### Results for crystals that contain tin: minimum optical phonon frequency and elastic constant C12

Below are calculated values of the minimum optical phonon frequency and elastic constant C12 for 10 crystals that contain tin. The method is PBEsol, and the program is GPAW.

| crystal | structure | min. optical phonon at Γ (cm⁻¹) | C12 (GPa) |
|---|---|---|---|
| BaSn2 | P-3m1 | 89.7 | 25.7 |
| ZnSnAs2 | I-42d | 59.3 | 47.7 |
| Ge5Sn3 | P-43m | 50.3 | 39.9 |
| SiSn | P6_3/mmc | 38.2 | 40.0 |
| SnPb2SeS2 | I4/mmm | 32.9 | 62.5 |
| SiGe3Sn2 | P3m1 | 40.3 | 36.9 |
| MgHgSn2As4 | I-4 | 34.8 | 44.6 |
| BeAg2SnS4 | I-42m | 50.7 | 61.8 |
| SnO2 | fluorite | 313.5 | 52.2 |
| KSnP | P6_3mc | 40.0 | 20.9 |

In this table, the minimum optical phonon frequency and the elastic constant C12 show no clear relation. The minimum optical phonon frequency is highest for SnO2, with 313.5 cm⁻¹. It is lowest for SnPb2SeS2, with 32.9 cm⁻¹. Ge5Sn3 and BeAg2SnS4 are close in minimum optical phonon frequency (50.3 cm⁻¹, 50.7 cm⁻¹). They differ clearly in elastic constant C12 (39.9 GPa, 61.8 GPa). A calculated crystal is not necessarily one that can be made. These calculations do not decide this. Some of the crystals here are known only on paper.